Listed here are 13 crystals of two elements together with their formation energy, density and volume per atom, each value having been calculated at the PET-OMat-S level in UPET 0.3.1.

```
crystal     structure  formation energy (eV/atom)  density (g/cm³)  volume per atom (Å³)
LiC         rock salt                       1.878            1.637                  9.61
CoNi3        P6_3/mmc                       0.013            9.021                 10.82
MnFe2            Cmmm                       0.049            8.216                 11.23
ZnFe        CsCl type                       0.114            7.945                 12.67
Co3Pd2           R-3m                       0.086           10.049                 12.88
W7Mo             C2/m                      -0.005           17.802                 16.12
Al2Ir    antifluorite                      -0.712            7.974                 17.09
Nb3W5             R32                       0.103           14.399                 17.27
ZrNb5            P2/m                       0.040            8.105                 18.98
Si5C2            Imma                       0.324            2.045                 19.08
Si5Ge7             C2                       0.178            4.454                 20.16
AgS       zinc blende                       0.142            5.030                 23.10
SnBi        NiAs type                       0.091            8.088                 33.64
```

The extremes of the volume per atom in this set are SnBi, at 33.64 Å³, and LiC, at 9.61 Å³, the former being the largest and the latter the smallest. In these data the volume per atom shows no consistent dependence on the density.

The density of a crystal equals its mean atomic mass over its volume per atom, and when these are given in u and Å³, multiplying by 1.6605 converts the result to g/cm³. Although the density of Al2Ir (7.974 g/cm³) is close to that of SnBi (8.088 g/cm³), the two differ markedly in volume per atom, with 17.09 Å³ and 33.64 Å³.